## Results for tin-doped crystals: substitution energy and density of states near the Fermi level

This step of the workflow collects the substitution energy and density of states near the Fermi level of 13 tin-doped crystals, each calculated with PBE using CP2K 2026.2.

| crystal | crystal structure | defect | substitution energy (eV) | DOS within 0.4 eV of the Fermi level (states/eV per atom) |
|---|---|---|---|---|
| Nb | bcc | Sn-doped, cell of 32 atoms | -0.4 | 1.236 |
| GaIn2Te3 | P-3m1 | Sn-doped, cell of 24 atoms | 0.0 | 0.463 |
| GaInBAs3 | P3m1 | Sn-doped, cell of 24 atoms | 0.0 | 0.118 |
| Ga3Sb2As | P3m1 | Sn-doped, cell of 24 atoms | 0.8 | 0.124 |
| Al4CuRh | I422 | Sn-doped, cell of 24 atoms | 0.8 | 0.422 |
| TiAl10Mo | R-3 | Sn-doped, cell of 48 atoms | 0.9 | 0.380 |
| Au2PbP2 | Cmcm | Sn-doped, cell of 30 atoms | 0.9 | 0.321 |
| NiSi2 | fluorite | Sn-doped, cell of 24 atoms | 1.5 | 0.303 |
| Hf2TiMoSi4 | Pm | Sn-doped, cell of 32 atoms | 2.4 | 0.551 |
| Zr2N | P4_2/mnm | Sn-doped, cell of 24 atoms | 3.0 | 0.524 |
| HfC | P6_3/mmc | Sn-doped, cell of 32 atoms | 4.7 | 0.091 |
| ZrHf3N4 | Pm-3m | Sn-doped, cell of 32 atoms | 6.6 | 0.311 |
| Hf2TiN3 | I4/mmm | Sn-doped, cell of 30 atoms | 7.3 | 0.368 |

In this table, the substitution energy and the density of states near the Fermi level show no clear relation to each other. At 1.236 states/eV per atom, the density of states near the Fermi level of Sn-doped Nb is the highest in this set, while Sn-doped HfC has the lowest density of states near the Fermi level, 0.091 states/eV per atom.